Crystals of two elements: calculated densities of states near the Fermi level

We calculated the densities of states near the Fermi level for 6 crystals of two elements and collected the results in the table below. The method was PBEsol, and the program was Elk. All structures had been relaxed with PBE before we ran the calculations described here. Unlike the other columns, the mean atomic mass needed no calculation. We worked it out from the formula.

| crystal | structure | DOS within 0.2 eV of the Fermi level (states/eV per atom) | mean atomic mass (u) |
|---|---|---|---|
| TiSi | Cmmm | 0.565 | 38.0 |
| CaSi2 | CdI2 type | 0.187 | 32.1 |
| MgIn3 | I4/mmm | 0.436 | 92.2 |
| InPt3 | Cu3Au type | 0.782 | 175.0 |
| ZrB2 | P6/mmm | 0.104 | 37.6 |
| NiSi | CsCl type | 0.328 | 43.4 |

When we sorted the crystals by density of states near the Fermi level, the mean atomic mass mostly rose along with it: where the density of states near the Fermi level was higher, the mean atomic mass was usually higher too. The trend breaks for TiSi and MgIn3. Although the density of states near the Fermi level of TiSi is higher (0.565 states/eV per atom, compared with 0.436 states/eV per atom for MgIn3), the mean atomic mass of TiSi is lower (38.0 u, compared with 92.2 u). The highest density of states near the Fermi level in the table belonged to InPt3, with 0.782 states/eV per atom, and the lowest to ZrB2, with 0.104 states/eV per atom.